Mean nearest-neighbour distance and formation energy across crystals that contain tungsten

This covers 11 crystals that contain tungsten. The mean nearest-neighbour distance and formation energy in the table were all obtained from PBE calculations in VASP.

| crystal | mean nearest-neighbour distance (Å) | formation energy (eV/atom) |
|---|---|---|
| V3WO8 (Pmmm) | 1.9452 | -2.26 |
| WSiO5 (I4mm) | 1.7276 | -2.19 |
| Hf4WN5 (I4/mmm) | 2.2217 | -1.37 |
| W5Mo (Cmmm) | 2.7537 | 0.00 |
| Hf2WMoO10 (Cm) | 1.8954 | -2.59 |
| BaWF6 (Fm-3m) | 2.0633 | -2.88 |
| ZrWB4 (P-6m2) | 1.9800 | -0.49 |
| NiWPb2O6 (I4/m) | 2.0983 | -1.46 |
| NbRuW2O8 (Cmmm) | 1.9927 | -1.94 |
| Rh3W (P6_3/mmc) | 2.7027 | -0.28 |
| WMoS6 (P4/mmm) | 2.3370 | 0.00 |

Broadly, the crystals with a higher formation energy are the ones with a larger mean nearest-neighbour distance, though there are exceptions. A case that breaks the pattern is WSiO5. Its formation energy is higher than that of BaWF6 (-2.19 eV/atom vs. -2.88 eV/atom), and still its mean nearest-neighbour distance is smaller, 1.7276 Å against 2.0633 Å for BaWF6.